## Minimum direct gap, ionisation energy and electron affinity of sheets that contain boron from calculation

We calculated the minimum direct gap, ionisation energy and electron affinity of 7 sheets that contain boron with rev-vdW-DF2 as implemented in Quantum ESPRESSO 7.5, and the table that follows reports the values obtained.

| crystal | form | minimum direct gap (eV) | ionisation energy (eV) | electron affinity (eV) |
|---|---|---|---|---|
| B2SeC | 2 layers | 2.72 | 4.19 | 3.74 |
| B3P2N | single layer | 0.92 | 4.54 | 3.62 |
| BP | parallel, B over B | 0.33 | 4.98 | 4.64 |
| BAs | 4 layers | 0.56 | 5.15 | 5.09 |
| InB2N3 | 3 layers | 2.08 | 5.62 | 3.55 |
| BN | turned 180°, N over B | 4.66 | 6.02 | 1.72 |
| B2O3 | 4 layers | 5.24 | 7.36 | 2.60 |

At the upper end of the minimum direct gap values stands B2O3 with 5.24 eV, and at the lower end stands BP with 0.33 eV. Crystals with a larger electron affinity tend to have a smaller minimum direct gap, although the trend is not strict. An exception to the trend appears when B2SeC is compared with B3P2N. The electron affinity of B2SeC, 3.74 eV, is larger than that of B3P2N, 3.62 eV, and still its minimum direct gap is larger, 2.72 eV against 0.92 eV.